Below are the density and volume per atom of 10 crystals of space group P-6. The calculations used PBEsol as implemented in VASP 6.6.1.

\begin{tabular}{lrr}
\hline
crystal & density (g/cm³) & volume per atom (Å³) \\
\hline
Zr3Si3N8 & 4.12 & 13.5 \\
Pt6Si2Pb & 16.84 & 15.7 \\
ZrMoN2 & 7.83 & 11.4 \\
HfMn5O6 & 7.00 & 10.9 \\
LiMgPt4 & 15.37 & 14.6 \\
NbMo2N3 & 8.36 & 10.8 \\
TaNi6SiGe & 9.96 & 11.7 \\
Ca3Cu3SbAsP & 5.26 & 18.9 \\
InPd6BBi & 11.63 & 15.4 \\
Ba3Sr3Mn2N6 & 5.00 & 20.6 \\
\hline
\end{tabular}

Knowing the volume per atom of a crystal in this table tells little about its density. Density equals the mean atomic mass divided by the volume per atom. With the mass in u and the volume in Å³, multiplying by 1.6605 gives the density in g/cm³.